The following table collects calculated values of the net spin moment per atom and formation energy for 12 crystals that contain iron. Each value was obtained with PBE, as implemented in VASP 6.6.1.

| crystal | net moment per atom (μB) | formation energy (eV/atom) |
|---|---|---|
| Fe4Co2AgAu (Pmmm) | 1.757 | 0.16 |
| FeNi2 (cubic Laves) | 1.363 | 0.11 |
| TlFe2P (Pnma) | 1.014 | 0.10 |
| Fe2Co2SbAs (F-43m) | 1.275 | -0.03 |
| Fe7Co5Pt2 (Cmmm) | 2.080 | -0.04 |
| YV8Fe4 (Fmmm) | 0.000 | -0.06 |
| FeSiGe (Ima2) | 0.340 | -0.14 |
| Ti3Fe3B (Fd-3m) | 0.575 | -0.27 |
| MgFeAs (Pnma) | 0.000 | -0.29 |
| HfFe4As2 (P4_2/mnm) | 0.947 | -0.34 |
| Lu2Fe3Co4B3 (P6/mmm) | 0.593 | -0.41 |
| FeMoP (Pnma) | 0.000 | -0.61 |

In general, the formation energy rises with the net spin moment per atom, though not in every case. The tendency does not hold for HfFe4As2 and YV8Fe4. Of the two, HfFe4As2 has the larger net spin moment per atom, at 0.947 μB compared with 0.000 μB. Its formation energy, however, is lower: -0.34 eV/atom compared with -0.06 eV/atom. The formation energy ranges from -0.61 eV/atom for FeMoP to 0.16 eV/atom for Fe4Co2AgAu.